For 9 crystals that contain aluminium we list here the net spin moment per atom, volume per atom and formation energy, which were obtained from calculations with PBE+U, carried out in VASP. The mean atomic mass is listed alongside the calculated values, although it follows simply from the composition given by the formula.

| crystal | net moment per atom (μB) | mean atomic mass (u) | volume per atom (Å³) | formation energy (eV/atom) |
|---|---|---|---|---|
| Gd2Al2Fe12Co3 (R-3m) | 0.811 | 63.97 | 13.6 | −0.113 |
| Ba4EuAl2Si7 (C2/m) | 0.508 | 67.99 | 27.2 | −0.404 |
| EuAl3Ru (P4/mmm) | 0.470 | 66.80 | 18.8 | −0.325 |
| Na4Al2CoO6 (Pnnm) | 0.231 | 23.14 | 15.2 | −2.044 |
| LiAl10FeO17 (R3m) | 0.172 | 20.85 | 11.3 | −3.191 |
| RbAlNiF6 (Imma) | 0.000 | 31.68 | 14.4 | −3.244 |
| VAlCo3O6 (Cm) | 0.000 | 31.88 | 11.4 | −1.909 |
| CsMnAlF6 (Imma) | 0.000 | 36.54 | 15.9 | −3.465 |
| Mg3AlFeO6 (R3m) | 0.000 | 22.89 | 11.1 | −2.795 |

A mean net spin moment per atom of 0.101 μB is found for the 4 crystals that contain oxygen, and of 0.358 μB for the rest. The net spin moment per atom and the formation energy tend to go together: where the net spin moment per atom is larger, the formation energy is mostly higher as well. A departure from this tendency is seen for LiAl10FeO17 and VAlCo3O6. Of the two, LiAl10FeO17 has the larger net spin moment per atom, 0.172 μB compared with 0.000 μB, whereas its formation energy, −3.191 eV/atom, is lower than the −1.909 eV/atom of VAlCo3O6.